Below are 8 silver-doped crystals with their maximum gap near the Fermi level and change in volume per atom. All values come from r2SCAN calculations run in VASP.

| crystal | crystal structure | defect | max. gap near the Fermi level (eV) | change in volume (%) |
|---|---|---|---|---|
| SiO2 | P4_2/mnm | Ag-doped, cell of 24 atoms | 4.29 | 5.97 |
| MgO | rock salt | Ag-doped, cell of 32 atoms | 3.55 | 2.80 |
| MgCr2O4 | I4_1/amd | Ag-doped, cell of 28 atoms | 2.20 | 2.31 |
| MgZnSe2 | I-42d | Ag-doped, cell of 32 atoms | 2.15 | 0.06 |
| Mg2ZnO3 | P-3m1 | Ag-doped, cell of 24 atoms | 1.79 | 3.02 |
| ZnCdTe2 | R3m | Ag-doped, cell of 28 atoms | 1.29 | 0.36 |
| MgZnO2 | R3m | Ag-doped, cell of 32 atoms | 1.24 | 1.90 |
| Cd4Te2SeS | R3m | Ag-doped, cell of 32 atoms | 0.68 | -0.72 |

There is a general tendency for the change in volume per atom to be larger in crystals where the maximum gap near the Fermi level is larger. Ag-doped MgCr2O4 goes against this tendency. Its maximum gap near the Fermi level is larger than that of Ag-doped Mg2ZnO3 (2.20 eV against 1.79 eV), yet its change in volume per atom is smaller (2.31 % against 3.02 %). The change in volume per atom is largest for Ag-doped SiO2 and smallest for Ag-doped Cd4Te2SeS, with values of 5.97 % and -0.72 %.